### Crystals of two elements, calculated band gap and volume per atom

The band gap and volume per atom shown here for 14 crystals of two elements are calculated values. The unnamed code was used, with r2SCAN+rVV10 as the method. The mean atomic mass column is obtained from the formula alone, not from the calculations.

| crystal | structure | band gap (eV) | volume per atom (Å³) | mean atomic mass (u) |
|---|---|---|---|---|
| NiTe2 | CdI2 type | 0.00 | 22.61 | 104.63 |
| CdSe | wurtzite | 1.09 | 28.41 | 95.69 |
| TaS2 | CdI2 type | 0.00 | 19.48 | 81.69 |
| PbO2 | CdI2 type | 0.52 | 14.31 | 79.73 |
| HfS3 | P2_1/m | 1.42 | 20.44 | 68.67 |
| YCl | R-3m | 0.00 | 27.71 | 62.18 |
| MoS2 | 3R-MoS2 type | 1.02 | 18.03 | 53.36 |
| TeO2 | P2_12_12_1 | 3.46 | 15.14 | 53.20 |
| Rh2O3 | tetradymite | 0.26 | 10.69 | 50.76 |
| Ti3Al | Fm-3m | 0.00 | 16.47 | 42.65 |
| Nb2O5 | C2/m | 2.71 | 13.93 | 37.97 |
| Ga2O3 | C2/m | 3.07 | 10.42 | 37.49 |
| TiAl | WC type | 0.00 | 16.41 | 37.42 |
| Be2C | antifluorite | 1.50 | 6.71 | 10.01 |

When the crystals are compared by mean atomic mass, those with the higher values are mostly found to have a larger volume per atom too. An exception is found for Rh2O3 and TiAl: the mean atomic mass of Rh2O3 is higher (50.76 u against 37.42 u), yet its volume per atom is smaller (10.69 Å³ against 16.41 Å³). A mean volume per atom of 12.90 Å³ is found for the 5 crystals that contain oxygen, compared with 19.59 Å³ for the rest. Among the listed crystals, the volume per atom is largest for CdSe, at 28.41 Å³, and smallest for Be2C, at 6.71 Å³.